## Estimated Vickers hardness, formation energy and minimum optical phonon frequency of crystals of space group R3m that contain arsenic

Listed below are 18 crystals of space group R3m that contain arsenic together with their estimated Vickers hardness, formation energy and minimum optical phonon frequency. All values were obtained from PET-OMAD-S calculations performed in UPET.

```
crystal,estimated Vickers hardness (GPa),formation energy (eV/atom),min. optical phonon at Γ (cm⁻¹)
In4BSb4As,3.14,0.151,25
GaBAs2,8.07,0.040,77
In5Sb4As,3.12,-0.086,25
Al3InBAs5,5.22,-0.138,35
Ga7Sb6As,4.09,-0.139,25
Al4Sb3As,4.39,-0.171,42
In5As3P2,4.08,-0.194,32
Ga3In2SbAs4,4.17,-0.205,30
Ga5Sb2As2P,4.98,-0.210,36
Ga3In4As2P5,5.07,-0.246,31
AlIn4AsP4,4.59,-0.251,35
Ga3In2As2P3,5.07,-0.263,36
Al2Ga2InAs5,4.93,-0.318,36
Ga7As5P2,5.81,-0.331,33
Ga3AlAs4,5.59,-0.340,47
Al3Ga2As5,5.54,-0.382,45
Al7SbAs5P,5.20,-0.385,36
Al4Ga3As2P5,6.33,-0.466,42
```

The mean minimum optical phonon frequency is 32 cm⁻¹ for the 9 crystals that contain indium and 43 cm⁻¹ for the rest of the table. The estimated Vickers hardness and the minimum optical phonon frequency broadly increase together: where the estimated Vickers hardness is higher, the minimum optical phonon frequency is usually higher. One case that departs from this is Ga7As5P2, whose estimated Vickers hardness of 5.81 GPa exceeds the 4.39 GPa of Al4Sb3As, while its minimum optical phonon frequency of 33 cm⁻¹ is lower than the 42 cm⁻¹ of Al4Sb3As.